### Table of interlayer binding energy and mean nearest-neighbour distance for sheets that contain sulfur

Below are the interlayer binding energy and mean nearest-neighbour distance of 10 sheets that contain sulfur. The values come from PET-MAD-S 1.6+D3(BJ) calculations done in UPET, not from measurement.

| crystal | form | binding energy of the two layers (J/m²) | mean nearest-neighbour distance (Å) |
|---|---|---|---|
| GaS | turned 180°, S over Ga | 0.3045 | 2.328 |
| PtS2 | parallel, S over Pt | 0.4573 | 2.388 |
| MoS2 | parallel, S over Mo | 0.4429 | 2.404 |
| WS2 | turned 180°, S over W | 0.4591 | 2.408 |
| ZrS2 | turned 180°, S over S | 0.2349 | 2.566 |
| HfSeS | turned 180°, S over S | 0.3281 | 2.584 |
| ZrSeS | turned 180°, Se over Zr | 0.3343 | 2.608 |
| GaSbSe2S | parallel, Se over Se | 0.3849 | 2.621 |
| As2Te2S | parallel, Te over S | 0.3455 | 2.758 |
| Bi2S3 | parallel, S over Bi | 0.3214 | 2.772 |

At the top of the range in interlayer binding energy sits WS2 with 0.4591 J/m², and at the bottom ZrS2 with 0.2349 J/m². In this table, the mean nearest-neighbour distance and the interlayer binding energy show no clear relation.